## Crystals that contain barium: mean nearest-neighbour distance, band gap and density

The table lists the mean nearest-neighbour distance, band gap and density of 12 crystals that contain barium, calculated with SCAN in VASP 6.6.1. The mean atomic mass needs no calculation, since it follows from each formula.

| crystal | mean atomic mass (u) | mean nearest-neighbour distance (Å) | band gap (eV) | density (g/cm³) |
|---|---|---|---|---|
| BaO2 (Pnma) | 56 | 1.822 | 4.122 | 5.66 |
| BaSrZrHfO6 (P2/m) | 59 | 2.210 | 3.893 | 6.90 |
| BaO2 (I4/mmm) | 56 | 1.889 | 2.776 | 5.68 |
| BaNa2SiSe4 (I-42m) | 66 | 2.553 | 2.670 | 3.93 |
| Ba2TiO4 (I4/mmm) | 55 | 2.212 | 2.170 | 5.96 |
| Ba2TiPbO6 (P4/mmm) | 63 | 2.186 | 1.045 | 7.34 |
| BaTiS3 (R3m) | 56 | 2.515 | 0.493 | 4.11 |
| BaPbO3 (cubic perovskite) | 79 | 2.337 | 0.000 | 8.11 |
| BaAl4 (I4/mmm) | 49 | 2.860 | 0.000 | 3.48 |
| BaCaIN (Pmm2) | 80 | 2.599 | 0.000 | 3.94 |
| BaPd2SbP (P4mm) | 101 | 2.683 | 0.000 | 7.17 |
| Ba2ZrNbO6 (Fm-3m) | 55 | 2.235 | 0.000 | 6.40 |

In general, the mean nearest-neighbour distance decreases as the band gap increases, though not in every case. The trend does not always hold. BaNa2SiSe4 has a larger band gap than Ba2ZrNbO6 (2.670 eV against 0.000 eV), yet its mean nearest-neighbour distance is larger: 2.553 Å compared with 2.235 Å.